**Table of band gap, ionisation energy, mean nearest-neighbour distance and electron affinity, films that contain oxygen**

For 12 films that contain oxygen, the band gap, ionisation energy, mean nearest-neighbour distance and electron affinity were calculated in Quantum ESPRESSO with PBEsol. The results are tabulated here.

```
crystal	crystal structure	film	band gap (eV)	ionisation energy (eV)	mean nearest-neighbour distance (Å)	electron affinity (eV)
Ba2YNbO6(110)	Fm-3m	5.9 Å	2.387	5.072	2.105	2.7
MgZnO2(110)	P4/mmm	4.2 Å	1.273	4.628	2.109	3.4
SrSO3(010)	P2_1/m	10.5 Å	3.863	5.863	1.734	2.0
ZrO2(010)	P2_1/c	7.8 Å	2.150	3.678	2.016	1.5
RbNaLi2O2(100)	Pmn2_1	3.4 Å	1.589	2.892	2.014	1.3
HfO2(100)	P4_2/nmc	3.6 Å	3.926	6.103	1.981	2.2
Mg2ZnO3(10-10)	P-3m1	5.2 Å	1.319	5.590	1.960	4.3
TiO2(001)	P2_1/c	4.9 Å	2.850	7.498	1.811	4.6
NaScSi2O6(001)	C2/c	10.3 Å	2.416	5.678	1.703	3.3
ZnO(001)	rock salt	19.2 Å	0.826	5.172	2.127	4.3
MgGeO3(001)	Pnma	9.9 Å	1.988	6.812	1.904	4.8
CdSnO3(11-20)	R-3	11.0 Å	1.104	6.886	2.072	5.8
```

Where the mean nearest-neighbour distance is larger, the band gap is usually smaller. Compare Ba2YNbO6(110) and Mg2ZnO3(10-10): mean nearest-neighbour distance 2.105 Å against 1.960 Å, band gap 2.387 eV against 1.319 eV. Despite the larger mean nearest-neighbour distance, Ba2YNbO6(110) has the larger band gap. ZnO(001) has the largest mean nearest-neighbour distance in the table (2.127 Å), and NaScSi2O6(001) has the smallest mean nearest-neighbour distance (1.703 Å).